The table below lists the elastic constant C44 and volume per atom of 12 crystals that contain tin, calculated with PET-OMAD-S in UPET.

```
crystal               C44 (GPa)  volume per atom (Å³)
Si3GeSnC3 (R3m)              78                  13.9
BeSnP2 (I-42d)               56                  19.5
ZnSnP2 (I-42d)               48                  22.3
Ge4SnC (I-4m2)               35                  20.3
Si4Ge5Sn (R3m)               30                  22.5
Si2Ge2Sn (R3m)               28                  23.5
Mg2Sn (antifluorite)         25                  25.5
GeSn (P3m1)                  20                  28.7
CsSnP (P6_3mc)               19                  32.4
Sn2SbBr (P-6m2)              16                  30.8
Cs2Mg5Sn3 (I4/mmm)           14                  30.7
CsSn2PCl6 (P4/mmm)            4                  30.4
```

Among these crystals, the elastic constant C44 is highest for Si3GeSnC3 (78 GPa) and lowest for CsSn2PCl6 (4 GPa). Crystals with a higher elastic constant C44 tend to have a smaller volume per atom, although the relation is not strict. The tendency does not hold for CsSnP and CsSn2PCl6. The elastic constant C44 is 19 GPa for CsSnP and 4 GPa for CsSn2PCl6, but the volume per atom of CsSnP, 32.4 Å³, is larger than the 30.4 Å³ of CsSn2PCl6.